Below are 8 crystals that contain arsenic. Their degree of spin polarisation near the Fermi level and Fermi velocity come from calculations with rev-vdW-DF2 in VASP. The mean atomic mass is fixed by the formula. The calculations do not change it.

| crystal | structure | mean atomic mass (u) | degree of spin polarisation (%) | mean Fermi velocity (×10⁵ m/s) |
|---|---|---|---|---|
| Fe2AsI | P4mm | 78.4 | 10 | 2.921 |
| VPbAsN | P3m1 | 86.8 | 13 | 5.417 |
| Fe2AsCl | P4mm | 55.5 | 17 | 2.831 |
| FeNiAsCl | Pmm2 | 56.2 | 40 | 1.617 |
| FePdAsCl | Pmm2 | 68.2 | 41 | 1.968 |
| MnFeAsCl | Pmm2 | 55.3 | 50 | 2.728 |
| Mn2AsCl | P4mm | 55.1 | 58 | 2.033 |
| CrAsCl | P3m1 | 54.1 | 66 | 1.590 |

There is a trend in the table. Crystals with a higher Fermi velocity tend to have a lower degree of spin polarisation near the Fermi level. MnFeAsCl does not fit the trend when compared with FeNiAsCl. It has the higher Fermi velocity of the two (2.728 ×10⁵ m/s and 1.617 ×10⁵ m/s). However, its degree of spin polarisation near the Fermi level is higher (50 % and 40 %). FeNiAsCl and CrAsCl have almost the same Fermi velocity, 1.617 ×10⁵ m/s and 1.590 ×10⁵ m/s. But their degree of spin polarisation near the Fermi level is clearly different: 40 % for FeNiAsCl and 66 % for CrAsCl.